Calculated values of the maximum gap near the Fermi level, maximum shift of a host atom and defect formation energy for 8 point defects in crystals that contain oxygen are summarized below. The calculations used r2SCAN as implemented in the unnamed code.

| crystal | crystal structure | defect | max. gap near the Fermi level (eV) | max. shift of a host atom (Å) | defect formation energy (eV) |
|---|---|---|---|---|---|
| Ba3MgTaNbO9 | P3m1 | Ba interstitial, cell of 31 atoms | 2.0 | 1.606 | 8.434 |
| HfO2 | P2_1/c | O interstitial, cell of 25 atoms | 4.3 | 0.679 | 7.431 |
| NaLiTaNbO6 | R3 | Ta vacancy, cell of 39 atoms | 2.7 | 0.446 | 17.974 |
| In2O3 | R-3c | H interstitial, cell of 41 atoms | 1.7 | 0.289 | 0.998 |
| ZnRh2O4 | spinel | O vacancy, cell of 55 atoms | 1.1 | 0.223 | 3.285 |
| MgZn2O3 | Pmm2 | O vacancy (site 4 of 4), cell of 23 atoms | 1.5 | 0.213 | 5.226 |
| K2O | antifluorite | O vacancy, cell of 47 atoms | 1.5 | 0.213 | 1.391 |
| KPd2O3 | R-3m | K vacancy, cell of 23 atoms | 0.8 | 0.068 | 3.114 |

As a rule, though not without exceptions, the crystals with the larger maximum gaps near the Fermi level also show the larger maximum shifts of a host atom. An example that departs from the trend is the O vacancy in MgZn2O3. Its maximum gap near the Fermi level of 1.5 eV lies above the 1.1 eV of the O vacancy in ZnRh2O4, yet its maximum shift of a host atom is smaller: 0.213 Å against 0.223 Å. Among these crystals, the O interstitial in HfO2 has the largest maximum gap near the Fermi level, 4.3 eV, and the K vacancy in KPd2O3 the smallest, 0.8 eV. Defect energies are for neutral defects, with atoms exchanged with the pure elements.